Maximum atomic spin moment, density of states near the Fermi level and surface energy of films that contain iron

Here you find calculated maximum atomic spin moment, density of states near the Fermi level and surface energy for 8 films that contain iron. The method is PBEsol, and the program is Quantum ESPRESSO.

```
crystal,crystal structure,film,max. spin moment of an atom (μB),DOS within 0.2 eV of the Fermi level (states/eV per atom),surface energy (J/m²)
FeCo2Ni(110),P4/mmm,5.2 Å,2.856,1.380,2.827
Fe3Ni2(010),Fmmm,5.6 Å,2.838,1.138,2.673
FeNi3(100),I4/mmm,7.0 Å,2.989,1.125,2.726
FeNi(10-10),R-3m,5.7 Å,2.856,1.113,2.673
AlFe(110),CsCl type,8.0 Å,2.038,0.962,2.219
Fe2Co3Ge(10-10),P-3m1,6.9 Å,2.905,0.702,2.406
FeB(110),I4_1/amd,5.1 Å,1.875,0.669,2.580
MnFeB2(010),Pmc2_1,12.1 Å,2.006,0.597,3.520
```

Density of states near the Fermi level and surface energy seem unrelated in this set of crystals. Neither follows the other in a clear way. MnFeB2(010) has the highest surface energy in the table, with 3.520 J/m². AlFe(110) has the lowest surface energy, with 2.219 J/m².